## Crystals of space group P4/mmm and their density, mean nearest-neighbour distance and maximum atomic spin moment

We look at the density, mean nearest-neighbour distance and maximum atomic spin moment of 14 crystals of space group P4/mmm. The numbers are calculated, not measured. The method is PBEsol, and the program is GPAW.

```
crystal,density (g/cm³),mean nearest-neighbour distance (Å),max. spin moment of an atom (μB)
LiTiCo6C2,7.057,1.994,0.5
Ti2CoMo,7.420,2.616,0.3
Ce2AlRuO6,7.516,2.034,0.8
Co2Cu,7.656,2.345,1.7
CrFe3,8.268,2.426,2.4
TiCo6AgC2,8.469,2.015,1.0
Mn2ZnPd,8.538,2.602,3.4
Fe4Co3Ni,8.574,2.431,2.7
Co7Ru,9.925,2.456,1.7
Fe2PdRu,10.101,2.553,2.8
TiFePd6,10.775,2.722,3.3
Co2NiPt,13.101,2.535,1.8
LiFePt2,14.051,2.616,3.1
FePdPt2,16.054,2.722,3.2
```

Crystals with a higher density mostly have a larger maximum atomic spin moment as well. This is a tendency, not a strict rule. Compare Co2NiPt with Mn2ZnPd. The density of Co2NiPt is higher, 13.101 g/cm³ against 8.538 g/cm³. But the maximum atomic spin moment of Co2NiPt is smaller, 1.8 μB against 3.4 μB. Mn2ZnPd has the largest maximum atomic spin moment here, 3.4 μB. Ti2CoMo has the smallest, 0.3 μB.